## Selected crystals that contain indium and their calculated effective electron mass, minimum direct gap and effective hole mass

This table gives calculated values of the effective electron mass, minimum direct gap and effective hole mass for 6 crystals that contain indium. The calculations used MGGAC and were carried out in VASP. The calculations rest on crystal structures obtained beforehand by relaxation with r2SCAN. The mean atomic mass given in the table is not a result of the calculations. It follows directly from the chemical formula.

```json
[
  {"crystal": "In3AsP2", "structure": "Imm2", "electron mass (mₑ)": 0.1, "mean atomic mass (u)": 80.22, "minimum direct gap (eV)": 1.5, "hole mass (mₑ)": 0.211},
  {"crystal": "CuInS2", "structure": "P-4m2", "electron mass (mₑ)": 0.1, "mean atomic mass (u)": 60.62, "minimum direct gap (eV)": 0.6, "hole mass (mₑ)": 0.450},
  {"crystal": "Y2AlInN4", "structure": "P3m1", "electron mass (mₑ)": 0.2, "mean atomic mass (u)": 46.96, "minimum direct gap (eV)": 1.7, "hole mass (mₑ)": 0.529},
  {"crystal": "Sc2AlInN4", "structure": "P3m1", "electron mass (mₑ)": 0.3, "mean atomic mass (u)": 35.97, "minimum direct gap (eV)": 2.3, "hole mass (mₑ)": 0.675},
  {"crystal": "Al4InSb4P", "structure": "I-4", "electron mass (mₑ)": 0.3, "mean atomic mass (u)": 74.08, "minimum direct gap (eV)": 2.2, "hole mass (mₑ)": 0.319},
  {"crystal": "Al5InP6", "structure": "P3m1", "electron mass (mₑ)": 0.4, "mean atomic mass (u)": 36.30, "minimum direct gap (eV)": 2.8, "hole mass (mₑ)": 0.459}
]
```

A higher mean atomic mass is, for the most part, accompanied by a smaller effective hole mass. A counterexample is provided by Y2AlInN4 and Al5InP6. With a mean atomic mass of 46.96 u, Y2AlInN4 exceeds the 36.30 u of Al5InP6 in this respect, yet its effective hole mass is larger: 0.529 mₑ, as opposed to 0.459 mₑ for Al5InP6. Among the crystals in the table, Sc2AlInN4 has the largest effective hole mass, at 0.675 mₑ, and In3AsP2 has the smallest effective hole mass, at 0.211 mₑ.